# Calculated densities of states near the Fermi level of crystals that contain hafnium

Here we look at 10 crystals that contain hafnium. Their densities of states near the Fermi level, as listed below, are results of calculations with LDA, performed in GPAW. It should be mentioned that the crystal structures were taken from an earlier relaxation with r2SCAN. The mean atomic mass given in the table is not a result of the calculations. It follows directly from the chemical formula.

| crystal | mean atomic mass (u) | DOS within 0.2 eV of the Fermi level (states/eV per atom) |
|---|---|---|
| Hf2Ta3 (C2/m) | 180.0 | 1.251 |
| HfWO4 (Cmmm) | 71.1 | 0.715 |
| HfNb3N4 (Imm2) | 64.2 | 0.346 |
| Hf2TiMoSi4 (Pmmm) | 76.6 | 0.628 |
| Hf2TaSi2 (P4/mbm) | 118.8 | 0.386 |
| Hf2AlC (Imm2) | 99.0 | 0.609 |
| HfTiWSi6 (P2) | 64.3 | 0.251 |
| HfTiMo2Si4 (Pm) | 66.3 | 0.698 |
| HfTiTe4 (Cmmm) | 122.8 | 0.321 |
| HfTiSiGe (P2_1/m) | 81.8 | 0.397 |

Among these crystals, the density of states near the Fermi level is highest for Hf2Ta3 and lowest for HfTiWSi6, with values of 1.251 states/eV per atom and 0.251 states/eV per atom respectively. The mean atomic mass does not follow the density of states near the Fermi level in any clear way here. Not every crystal in this list is known to be makeable. Calculations of this kind cannot decide that, and some of these crystals exist only on paper.